This table holds densities of states near the Fermi level for 16 crystals of three elements. The values come from LDA calculations in FLEUR MaX-R8.1. Geometries were relaxed with PBE in a preceding step. No calculation enters the mean atomic mass, which follows from the formula.

```
crystal,structure,mean atomic mass (u),DOS within 0.2 eV of the Fermi level (states/eV per atom)
Fe6SiGe,P4/mmm,54.47,1.056
Co2SiGe,P4/mmm,54.65,0.981
MnFeCo2,Cmm2,57.16,1.610
TiCo4Mo,F-43m,63.26,1.805
MnCuSe2,R-3m,69.11,0.344
Co2CuRu,Cm,70.62,1.433
Ca2Ga3Ag3,Pm,76.62,0.481
TaNi2Si,P4mm,81.61,0.744
LaZnNi,P-62m,87.66,0.725
MgCd2Ag,Heusler,89.25,0.278
Cu3Ag3Sn2,Pmm2,93.96,0.291
InCuSn,I4/mmm,99.03,0.358
HfSnSe4,Cmmm,102.18,0.239
Mn3HgTe4,P-3m1,109.48,0.695
MnFe2Pt3,P2/m,125.31,0.829
Ba2SbI,P4/mmm,130.83,0.187
```

Crystals with a higher density of states near the Fermi level mostly have a lower mean atomic mass. One exception: MnFe2Pt3 has a higher density of states near the Fermi level than MnCuSe2 (0.829 states/eV per atom against 0.344 states/eV per atom), while its mean atomic mass is higher (125.31 u against 69.11 u). The density of states near the Fermi level is highest for TiCo4Mo (1.805 states/eV per atom) and lowest for Ba2SbI (0.187 states/eV per atom).